For 13 point defects in crystals that contain iron, the change in volume per atom and maximum gap near the Fermi level were calculated with r2SCAN, using the unnamed plane-wave code. The results are given in the table below.

| crystal | crystal structure | defect | change in volume (%) | max. gap near the Fermi level (eV) |
|---|---|---|---|---|
| ScFeBi2O6 | R3 | 4.17% Cl | 10.962 | 1.70 |
| CaFe2Si4O12 | C2 | F-doped, cell of 38 atoms | 1.057 | 1.68 |
| La3FeO6 | R3 | 16.7% N | -0.410 | 1.52 |
| BiFeO3 | R3c | Cr-doped, cell of 30 atoms | -0.734 | 1.33 |
| LiLa2FeO6 | R-3 | Ca-doped, cell of 40 atoms | -0.660 | 1.20 |
| FeSbO4 | Cmmm | F-doped, cell of 24 atoms | 1.711 | 1.14 |
| CrFeO3 | R-3 | Cd-doped, cell of 40 atoms | 1.600 | 0.78 |
| Nb2FePtSn2 | I-42d | P-doped, cell of 24 atoms | -1.895 | 0.69 |
| CsFeS2 | Immm | P-doped, cell of 32 atoms | -0.077 | 0.67 |
| FePI | Pmn2_1 | Sb-doped, cell of 24 atoms | 3.604 | 0.57 |
| KFeSe2 | C2/c | Co-doped, cell of 32 atoms | -0.550 | 0.46 |
| FePS | P2_1/c | Mn-doped, cell of 36 atoms | 0.742 | 0.44 |
| Ti2FeCuO6 | R3 | Ga-doped, cell of 40 atoms | -0.520 | 0.25 |

The maximum gap near the Fermi level and the change in volume per atom show no clear relation in this table. Averaged over the 8 crystals that contain oxygen, the maximum gap near the Fermi level is 1.20 eV. For the remaining crystals the mean is 0.57 eV. Of all crystals listed, ScFeBi2O6 with 4.17% Cl has the largest maximum gap near the Fermi level (1.70 eV), while Ga-doped Ti2FeCuO6 has the smallest (0.25 eV). For ScFeBi2O6 with 4.17% Cl and F-doped CaFe2Si4O12, the maximum gap near the Fermi level is nearly equal (1.70 eV and 1.68 eV), while the change in volume per atom differs markedly (10.962 % and 1.057 %).